# The minimum direct gaps of crystals of space group P2_1/c

For 14 crystals of space group P2_1/c, the minimum direct gaps were calculated with LDA, using SIESTA, and are collected in the table below. Before these calculations, the structures had been relaxed with PBEsol. Of the listed quantities, the mean atomic mass is the one that does not depend on the calculations, since the formula determines it.

```json
[
  {"crystal": "RuSbTe", "minimum direct gap (eV)": 0.782, "mean atomic mass (u)": 117},
  {"crystal": "OsSbS", "minimum direct gap (eV)": 1.321, "mean atomic mass (u)": 115},
  {"crystal": "ZrSe2", "minimum direct gap (eV)": 0.551, "mean atomic mass (u)": 83},
  {"crystal": "HfO2", "minimum direct gap (eV)": 3.911, "mean atomic mass (u)": 70},
  {"crystal": "ZrHfO4", "minimum direct gap (eV)": 3.514, "mean atomic mass (u)": 56},
  {"crystal": "FeAsS", "minimum direct gap (eV)": 0.927, "mean atomic mass (u)": 54},
  {"crystal": "HfZn2SnO6", "minimum direct gap (eV)": 2.453, "mean atomic mass (u)": 52},
  {"crystal": "ZnGeN2", "minimum direct gap (eV)": 1.789, "mean atomic mass (u)": 42},
  {"crystal": "ZrO2", "minimum direct gap (eV)": 3.504, "mean atomic mass (u)": 41},
  {"crystal": "TiSe2O6", "minimum direct gap (eV)": 2.470, "mean atomic mass (u)": 34},
  {"crystal": "Y2Si2O7", "minimum direct gap (eV)": 4.967, "mean atomic mass (u)": 31},
  {"crystal": "Zn3P2O8", "minimum direct gap (eV)": 3.953, "mean atomic mass (u)": 30},
  {"crystal": "Sc2ZnSiO6", "minimum direct gap (eV)": 4.318, "mean atomic mass (u)": 28},
  {"crystal": "SiGeO4", "minimum direct gap (eV)": 2.793, "mean atomic mass (u)": 27}
]
```

Of the crystals in the table, Y2Si2O7 has the largest minimum direct gap (4.967 eV) and ZrSe2 has the smallest minimum direct gap (0.551 eV). Crystals with a larger minimum direct gap tend to have a lower mean atomic mass, though not without exception. The trend does not hold for HfO2 and ZnGeN2. Although HfO2 has the larger minimum direct gap, 3.911 eV compared with 1.789 eV, its mean atomic mass of 70 u is higher than that of ZnGeN2, 42 u. A mean minimum direct gap of 3.543 eV is found for the 9 crystals that contain oxygen, against 1.074 eV for the remaining ones. HfO2 and Zn3P2O8 have nearly the same minimum direct gap (3.911 eV and 3.953 eV), but clearly different values of mean atomic mass: 70 u and 30 u.